The table below lists the work function and density of states near the Fermi level of 10 films that contain silicon, all of which I calculated with RPBE in GPAW. Before these calculations I relaxed the crystal structures with a different method, PBE.

```
crystal,crystal structure,film,work function (eV),DOS within 0.2 eV of the Fermi level (states/eV per atom)
Si2Ge3Sn6Pb(100),C2,13.3 Å,4.28,0.20
PtSi(001),Pnma,6.0 Å,4.65,0.52
HfSi(10-10),–,"13 Å, Si at the surface",4.38,0.26
Pt2SiGe(010),P2_1/m,3.7 Å,4.66,0.63
TiTaSi3Ge(100),C2,4.3 Å,4.21,0.48
TaSiC2(11-20),P6_3mc,6.4 Å,3.83,0.25
TiSiGe(110),F222,6.4 Å,4.53,0.52
NbSi2(0001),P6_222,6.6 Å,3.94,0.93
GaMoSi(0001),P3_212,6.6 Å,4.01,0.81
HfSiTe(100),P4/nmm,9.1 Å,3.99,0.55
```

No crystal here exceeds the work function of Pt2SiGe(010), which is 4.66 eV, and none falls below that of TaSiC2(11-20), which is 3.83 eV. In this table the density of states near the Fermi level and the work function show no clear relation. I compared the 4 crystals that contain germanium with the remainder. Their mean work function is 4.42 eV, that of the others 4.13 eV.